The following table summarises calculated longitudinal speed of sound and Young's modulus for 20 crystals of three elements, obtained with Stillinger-Weber in LAMMPS.

```
crystal                longitudinal speed of sound (km/s)  Young's modulus (GPa)
Cd3SeS2 (Imm2)                                        4.6                  93.25
Zn4TeSe3 (Amm2)                                       4.7                  87.35
ZnCd3Se4 (Cm)                                         4.2                  80.10
ZnCd3Se4 (Pm)                                         4.2                  79.46
Zn2CdS3 (I-4m2)                                       5.1                  78.89
ZnCd4Se5 (Cm)                                         4.1                  78.46
Zn3Te2S (I-4m2)                                       4.7                  77.69
HgCdSe2 (Pmn2_1)                                      3.5                  63.51
Hg4SeS3 (P-43m)                                       3.5                  60.81
Zn2HgS3 (I-4m2)                                       4.4                  59.62
ZnHg2S3 (I-4m2)                                       3.9                  59.30
ZnHg3S4 (P6_3mc)                                      3.7                  59.21
ZnHg3Se4 (P-43m)                                      3.3                  56.16
Hg4TeS3 (Cm)                                          3.3                  54.63
ZnCd2Te3 (Imm2)                                       3.5                  52.21
Zn4HgTe5 (I-4)                                        3.5                  50.48
Hg2TeSe (P3m1)                                        2.9                  43.20
Hg5Te3Se2 (I-4m2)                                     2.9                  42.37
Hg5Te4S (R3m)                                         2.9                  41.79
ZnHg2Te3 (I2_12_12_1)                                 3.0                  32.21
```

On the whole, the longitudinal speed of sound follows the Young's modulus, with crystals of higher Young's modulus mostly showing a higher longitudinal speed of sound. Comparing ZnCd3Se4 (Cm) with Zn3Te2S shows a departure from the tendency: ZnCd3Se4 (Cm) has the higher Young's modulus (80.10 GPa versus 77.69 GPa) but the lower longitudinal speed of sound (4.2 km/s versus 4.7 km/s). Hg4SeS3 and Zn2HgS3 have almost the same Young's modulus, 60.81 GPa and 59.62 GPa, yet their values of the longitudinal speed of sound differ clearly, at 3.5 km/s and 4.4 km/s.